For this table we took 8 crystals of the Cu3Au type that contain tin and ran PET-OMat-S calculations in UPET 0.3.1 to get their density, formation energy and lattice parameter a. The mean atomic mass column came from the formulas, not from the calculations.

| crystal | density (g/cm³) | mean atomic mass (u) | formation energy (eV/atom) | a (Å) |
|---|---|---|---|---|
| Nb3Sn | 8.7 | 99.4 | -0.0903 | 4.24 |
| CaSn3 | 6.0 | 99.1 | -0.3821 | 4.77 |
| Pd3Sn | 11.0 | 109.5 | -0.5165 | 4.04 |
| CuSn3 | 7.3 | 104.9 | 0.1926 | 4.57 |
| La3Sn | 6.9 | 133.9 | -0.4838 | 5.04 |
| LaSn3 | 7.4 | 123.8 | -0.5813 | 4.82 |
| GdSn3 | 8.0 | 128.3 | -0.4916 | 4.74 |
| YSn3 | 7.0 | 111.3 | -0.4460 | 4.72 |

Looking down the lattice parameter a column, La3Sn came out on top with 5.04 Å, while Pd3Sn was at the other end with 4.04 Å. As a tendency rather than a strict rule, the crystals with the larger lattice parameters a had the lower densities. Take LaSn3 and YSn3. LaSn3 had a larger lattice parameter a (4.82 Å vs. 4.72 Å) but a higher density (7.4 g/cm³ vs. 7.0 g/cm³), which went against the trend.